Below are the maximum gap near the Fermi level, distance to the site's neighbours and change in volume per atom of 9 point defects in crystals that contain tin. None of these numbers comes from experiment. They were all calculated in VASP 6.6.1 at the r2SCAN level.

```json
[
  {"crystal": "Zn2Sn3O8", "crystal structure": "P6_3mc", "defect": "Sb-doped, cell of 26 atoms", "max. gap near the Fermi level (eV)": 0.8, "mean distance to neighbours (Å)": 2.18, "change in volume (%)": 4.93},
  {"crystal": "Hf2SiSnO8", "crystal structure": "Pmmm", "defect": "Bi-doped, cell of 36 atoms", "max. gap near the Fermi level (eV)": 1.8, "mean distance to neighbours (Å)": 2.22, "change in volume (%)": 2.02},
  {"crystal": "TiCd2SnO6", "crystal structure": "R3", "defect": "Sb-doped, cell of 40 atoms", "max. gap near the Fermi level (eV)": 1.9, "mean distance to neighbours (Å)": 2.30, "change in volume (%)": 1.15},
  {"crystal": "TiSn3Se4S4", "crystal structure": "Cm", "defect": "12.5% P", "max. gap near the Fermi level (eV)": 0.2, "mean distance to neighbours (Å)": 2.35, "change in volume (%)": 4.90},
  {"crystal": "CdSnP2", "crystal structure": "I-42d", "defect": "Ga-doped, cell of 40 atoms", "max. gap near the Fermi level (eV)": 0.9, "mean distance to neighbours (Å)": 2.38, "change in volume (%)": -1.31},
  {"crystal": "Cu2ZnSnS4", "crystal structure": "I-42m", "defect": "Y-doped, cell of 32 atoms", "max. gap near the Fermi level (eV)": 0.5, "mean distance to neighbours (Å)": 2.58, "change in volume (%)": 1.26},
  {"crystal": "Si4Sn", "crystal structure": "C2/m", "defect": "Sb-doped, cell of 30 atoms", "max. gap near the Fermi level (eV)": 0.5, "mean distance to neighbours (Å)": 2.61, "change in volume (%)": -0.28},
  {"crystal": "HfNiSn", "crystal structure": "half-Heusler", "defect": "Sb-doped, cell of 24 atoms", "max. gap near the Fermi level (eV)": 0.5, "mean distance to neighbours (Å)": 2.61, "change in volume (%)": -0.13},
  {"crystal": "ThPdSn", "crystal structure": "half-Heusler", "defect": "25% As", "max. gap near the Fermi level (eV)": 0.4, "mean distance to neighbours (Å)": 2.94, "change in volume (%)": -2.14}
]
```

For Sb-doped Zn2Sn3O8 the change in volume per atom is 4.93 %. No crystal in the table goes above that. For ThPdSn with 25% As it is -2.14 %, and none goes below. The change in volume per atom and the distance to the site's neighbours tend to move in opposite directions in this table. A crystal with a larger change in volume per atom will most often have a smaller distance to the site's neighbours. A few may break the pattern.

The trend does not hold for every pair. Compare Sb-doped HfNiSn with Ga-doped CdSnP2. The change in volume per atom of Sb-doped HfNiSn is -0.13 %, that of Ga-doped CdSnP2 is -1.31 %. But the distance to the site's neighbours of Sb-doped HfNiSn is larger, at 2.61 Å against 2.38 Å. In this table, 3 crystals contain oxygen. Their mean change in volume per atom is 2.70 %. The remaining crystals average 0.38 %.